# Overview of the ionisation energy, electron affinity and band gap of films that contain niobium

The following table contains calculated ionisation energy, electron affinity and band gap for 6 films that contain niobium. The calculations were done with r2SCAN in VASP. The crystal structures had been relaxed with PBEsol before these calculations.

| crystal | crystal structure | film | ionisation energy (eV) | electron affinity (eV) | band gap (eV) |
|---|---|---|---|---|---|
| NbNO(010) | P2_1/c | 7.5 Å | 3.14 | 2.033 | 1.1 |
| NbInO4(001) | P2/c | 10.3 Å | 7.03 | 3.846 | 3.2 |
| NbGaO4(110) | C2/m | 3.6 Å | 7.84 | 3.871 | 4.0 |
| TaNbO5(010) | P2_1/m | 9.6 Å | 6.45 | 3.992 | 2.5 |
| NbVO4(010) | Pmma | 3.9 Å | 4.48 | 4.327 | 0.2 |
| LaNbSi2O8(100) | I-4m2 | 3.4 Å | 6.98 | 5.350 | 1.6 |

Crystals with a higher ionisation energy tend to have a larger band gap as well, although the trend is not without exceptions. This does not hold for NbVO4(010) and NbNO(010). Although the ionisation energy of NbVO4(010) is higher (4.48 eV compared with 3.14 eV), its band gap of 0.2 eV is smaller than the 1.1 eV of NbNO(010). Although their ionisation energies are almost equal, at 7.03 eV for NbInO4(001) and 6.98 eV for LaNbSi2O8(100), the band gap differs clearly: 3.2 eV against 1.6 eV.